Here we list 8 crystals of space group P-62m that contain silicon together with their lattice parameter a, density and formation energy. The values are results of PET-MAD-S 1.6 calculations that we run in UPET. The mean atomic mass is not a calculated result. It follows from the formula.

```
crystal     mean atomic mass (u)   a (Å)  density (g/cm³)  formation energy (eV/atom)
HfRhSi                     103.2  6.4575           11.032                     -1.1056
Pd2Si                       80.3  6.4625            9.432                     -0.6900
Zr3VRu3Si2                  76.0  6.6461            7.776                     -0.7681
ZrRuSi                      73.5  6.7035            7.696                     -1.0062
Y3SiF5                      43.3  6.9348            4.113                     -3.2696
YAgSi                       75.0  7.0473            6.203                     -0.6503
Ta3V7Si6                    66.7  7.2427            8.040                     -0.6180
Y3Ag3SiPb2                 114.8  7.4067            8.276                     -0.5308
```

The table shows a tendency for lattice parameter a and formation energy to rise together. Compare Y3SiF5 with Pd2Si: Y3SiF5 has the larger lattice parameter a, 6.9348 Å against 6.4625 Å, while its formation energy of -3.2696 eV/atom is lower than the -0.6900 eV/atom of Pd2Si. Of all crystals in the table, Y3Ag3SiPb2 has the largest lattice parameter a (7.4067 Å) and HfRhSi the smallest (6.4575 Å). The 3 crystals that contain yttrium have a mean lattice parameter a of 7.1296 Å, the others one of 6.7025 Å.